The table below gives the minimum direct gap and lattice parameter a of 7 crystals of space group P3m1 that contain germanium, which I calculated with rev-vdW-DF2 in CP2K. Note on the table: the mean atomic mass is taken from the formula and is not a calculated quantity. Some of these crystals exist only on paper, and calculations of this kind do not show which of them can be made.

| crystal | minimum direct gap (eV) | a (Å) | mean atomic mass (u) |
|---|---|---|---|
| ScGe2SbSe5 | 0.68 | 3.9909 | 78.5 |
| GeBi3SbSe7 | 0.18 | 4.1510 | 114.5 |
| GeBi3SbTe7 | 0.36 | 4.4042 | 142.9 |
| Si2Ge | 0.58 | 3.9087 | 42.9 |
| GeBi3SbS7 | 0.48 | 4.0086 | 87.1 |
| SiGe | 0.47 | 3.9564 | 50.4 |
| ScGe2SbTe5 | 0.43 | 4.2619 | 105.6 |

On the whole, the lattice parameter a rises with the mean atomic mass, though not for every pair. GeBi3SbSe7 goes against this. Its mean atomic mass is higher than that of ScGe2SbTe5 (114.5 u against 105.6 u), yet its lattice parameter a is smaller (4.1510 Å against 4.2619 Å). I find a steady increase in lattice parameter a as one element moves down its group: GeBi3SbS7 4.0086 Å, GeBi3SbSe7 4.1510 Å, GeBi3SbTe7 4.4042 Å.